### Crystals of space group P2/m: formation energy, density, mean nearest-neighbour distance and maximum atomic spin moment

This table holds formation energy, density, mean nearest-neighbour distance and maximum atomic spin moment of 8 crystals of space group P2/m. Each value is a PBEsol result from VASP.

\begin{tabular}{lrrrr}
\hline
crystal & formation energy (eV/atom) & density (g/cm³) & mean nearest-neighbour distance (Å) & max. spin moment of an atom (μB) \\
\hline
Ti2NbVS8 & -1.0690 & 3.9 & 2.3632 & 0.917 \\
Li2TiCoO4 & -2.1928 & 4.5 & 1.9805 & 0.937 \\
HfCrAgS4 & -0.9462 & 5.7 & 2.4560 & 2.764 \\
HfTi2VO8 & -3.0439 & 5.9 & 1.9520 & 0.949 \\
MnCoAs2P2 & -0.4171 & 6.5 & 2.2952 & 0.580 \\
Fe7Co5Ni2 & 0.0089 & 8.7 & 2.4070 & 2.682 \\
Co5Cu & 0.0775 & 9.4 & 2.4259 & 1.602 \\
Ni2AgAu & 0.2042 & 12.8 & 2.6475 & 0.392 \\
\hline
\end{tabular}

Ni2AgAu has the highest formation energy in the table, 0.2042 eV/atom. HfTi2VO8 has the lowest, −3.0439 eV/atom. Sorting by density brings out a trend. A higher density generally means a higher formation energy. The tendency does not always hold. For HfTi2VO8, the density is higher than for Ti2NbVS8 (5.9 g/cm³ against 3.9 g/cm³), and still its formation energy is lower (−3.0439 eV/atom against −1.0690 eV/atom). Split the table into the 3 crystals that contain titanium and the rest. The mean formation energy is −2.1019 eV/atom in the first group and −0.2145 eV/atom in the second.